Volume per atom and elastic constant C13 of crystals of the NiAs type

The table below contains 19 crystals of the NiAs type. For each of them it gives the volume per atom and elastic constant C13, which were calculated with PBEsol using the unnamed plane-wave code.

```
crystal  volume per atom (Å³)  C13 (GPa)
SmY                    32.180        9.7
AlI                    31.863       16.8
SrO                    16.524       33.3
LaI                    31.297       38.6
InSn                   28.310       41.6
SiPb                   24.273       50.9
AuPb                   24.802       58.9
PtPb                   21.909       79.2
ZnCu                   12.356       89.4
PdSb                   20.163       91.4
ZrSe                   19.273       94.9
RhPb                   20.248      104.0
IrPb                   20.710      131.4
PdSi                   15.372      137.9
NbAs                   17.317      149.4
AlRh                   13.761      152.3
AlRu                   13.722      157.8
TaN                    10.436      189.9
WN                     10.036      312.7
```

Looking at the volume per atom and the elastic constant C13 side by side, one tends to fall as the other rises. Compare PtPb with SrO. Although PtPb has the larger volume per atom (21.909 Å³, against 16.524 Å³ for SrO), its elastic constant C13 of 79.2 GPa is higher than the 33.3 GPa of SrO. Likewise, NbAs has a larger volume per atom than ZnCu (17.317 Å³ and 12.356 Å³), yet the elastic constant C13 of NbAs (149.4 GPa) is higher than the elastic constant C13 of ZnCu (89.4 GPa).